A table of distance to the site's neighbours, maximum gap near the Fermi level and change in volume per atom for point defects in crystals that contain tantalum

We calculated the distance to the site's neighbours, maximum gap near the Fermi level and change in volume per atom of 12 point defects in crystals that contain tantalum with r2SCAN, using VASP. The results are shown in the table below.

```
crystal    crystal structure                      defect  mean distance to neighbours (Å)  max. gap near the Fermi level (eV)  change in volume (%)
TaVO5                   Pmm2                       10% N                           1.7092                               0.284                  0.46
TaNbN2                  Imm2                      20% Zr                           2.2811                               0.559                  1.13
Na2TaO3                 C2/m  Pb-doped, cell of 36 atoms                           2.4808                               1.282                  3.32
LiTaO3                   R3c                     16.7% N                           2.1572                               1.359                  2.37
TaNO                  P2_1/c                       25% S                           2.4309                               1.790                 10.52
ScTaPb2O6               Pmm2                    16.7% Cl                           2.8553                               2.014                 24.22
LaTaO4                P2_1/c   W-doped, cell of 24 atoms                           1.9822                               2.834                 −0.27
Ta2O5                   Pbam                       25% W                           1.8971                               2.919                 −0.44
Li3TaO4                I-43m  Zn-doped, cell of 32 atoms                           2.1365                               3.310                  1.00
ScTaSi2O8              I-4m2  Ga-doped, cell of 36 atoms                           1.7956                               3.850                  1.99
ScTaO4                  P2/c  Zr-doped, cell of 24 atoms                           2.1219                               4.432                  0.99
LuScTa2O8                 P2  Zr-doped, cell of 24 atoms                           2.1078                               4.544                  1.48
```

In this table, a larger distance to the site's neighbours mostly comes with a larger change in volume per atom. We should read this as a tendency, since not every pair of crystals follows it. One exception is given by Zr-doped ScTaO4 and Ga-doped ScTaSi2O8, with values of distance to the site's neighbours of 2.1219 Å and 1.7956 Å and values of change in volume per atom of 0.99 % and 1.99 %. Here the crystal with the larger distance to the site's neighbours, Zr-doped ScTaO4, has the smaller change in volume per atom. A second exception appears when we compare Ta2O5 with 25% W with TaVO5 with 10% N. The distance to the site's neighbours of Ta2O5 with 25% W is 1.8971 Å, against 1.7092 Å for TaVO5 with 10% N, yet its change in volume per atom of −0.44 % is smaller than the 0.46 % of TaVO5 with 10% N.